**The density of states near the Fermi level, maximum shift of a host atom, defect formation energy and outward shift of the neighbours of point defects in crystals that contain hafnium from calculation**

Calculated values of density of states near the Fermi level, maximum shift of a host atom, defect formation energy and outward shift of the neighbours for 12 point defects in crystals that contain hafnium are collected in the table. All calculations used PBEsol and were run in the unnamed plane-wave code.

```
crystal     crystal structure                                                      defect  DOS within 0.4 eV of the Fermi level (states/eV per atom)  max. shift of a host atom (Å)  defect formation energy (eV)  mean outward shift of neighbours (Å)
Hf2Ta3C5                 R-3m                  Ta vacancy (site 1 of 2), cell of 29 atoms                                                       0.27                          0.086                           7.3                                  0.08
ZrHfTiN3                 Imm2                                Ti vacancy, cell of 29 atoms                                                       0.29                          0.157                           2.7                                  0.12
ZrHfTi2N4                C2/m                                Hf vacancy, cell of 31 atoms                                                       0.32                          0.140                           2.8                                  0.06
HfCoNiSi2                C2/m  Si vacancy (next to 1 Co, 3 Ni and 1 Si), cell of 29 atoms                                                       0.64                          0.319                           2.8                                 -0.16
Hf2Ti3CN4                R-3m                  N vacancy (next to 6 Ti), cell of 39 atoms                                                       0.36                          0.093                           2.8                                  0.09
ZrHfN                  Pmn2_1                         Hf-on-Zr antisite, cell of 24 atoms                                                       0.46                          0.022                           0.1                                 -0.02
HfTiN                    Cmmm                         Ti-on-Hf antisite, cell of 24 atoms                                                       0.49                          0.075                           0.0                                 -0.06
Hf2Ti4C3N3                 Cm   Ti-on-Hf antisite (next to 4 C and 2 N), cell of 24 atoms                                                       0.31                          0.050                           0.0                                 -0.05
HfTiIr2Si4                 Pm                  Si vacancy (site 3 of 4), cell of 31 atoms                                                       0.52                          0.680                          -0.4                                 -0.11
Mg3HfNi8                  R3m                  Ni vacancy (site 1 of 4), cell of 35 atoms                                                       0.88                          0.091                           1.8                                 -0.07
Zr2HfTi2N5                 Cm                  Ti vacancy (site 1 of 2), cell of 29 atoms                                                       0.28                          0.150                           3.0                                  0.12
Zr2HfTiSi8                 Cm                  Si vacancy (site 7 of 8), cell of 35 atoms                                                       0.26                          0.081                           1.7                                  0.00
```

The outward shift of the neighbours broadly decreases as the density of states near the Fermi level increases across the table. The trend does not hold for the Ti vacancy in ZrHfTiN3 relative to the Si vacancy in Zr2HfTiSi8. The density of states near the Fermi level is higher for the Ti vacancy in ZrHfTiN3 (0.29 states/eV per atom) than for the Si vacancy in Zr2HfTiSi8 (0.26 states/eV per atom), while the outward shift of the neighbours is larger for the Ti vacancy in ZrHfTiN3 (0.12 Å) than for the Si vacancy in Zr2HfTiSi8 (0.00 Å). A mean outward shift of the neighbours of -0.09 Å is found for the 3 crystals that contain silicon, compared with 0.03 Å for all others.